## Minimum direct gaps across crystals that contain sulfur

For 8 crystals that contain sulfur, the minimum direct gaps given here were computed with PBE, using FLEUR. The crystal structures used here had been relaxed beforehand with PBEsol. No calculation lies behind the mean atomic mass, which is determined by the composition given in the formula.

| crystal | structure | mean atomic mass (u) | minimum direct gap (eV) |
|---|---|---|---|
| Pb4SeS3 | R-3m | 125 | 0.3 |
| ZnCdSeS | R3m | 72 | 0.7 |
| CdZnS2 | R3m | 60 | 1.4 |
| YAlS3 | R-3c | 42 | 1.4 |
| KNbS3 | R3m | 46 | 1.4 |
| ScAgS2 | R3m | 54 | 1.9 |
| CaZn3S4 | P3m1 | 46 | 2.1 |
| Al2S3 | R-3c | 30 | 2.8 |

On the whole, the minimum direct gap runs against the mean atomic mass. Where the mean atomic mass is higher, the minimum direct gap is usually smaller. Among the crystals that break the pattern are ScAgS2 and YAlS3, where a higher mean atomic mass for ScAgS2 (54 u against 42 u) goes with a larger minimum direct gap (1.9 eV against 1.4 eV). The largest minimum direct gap in the set belongs to Al2S3 (2.8 eV), and the smallest belongs to Pb4SeS3 (0.3 eV).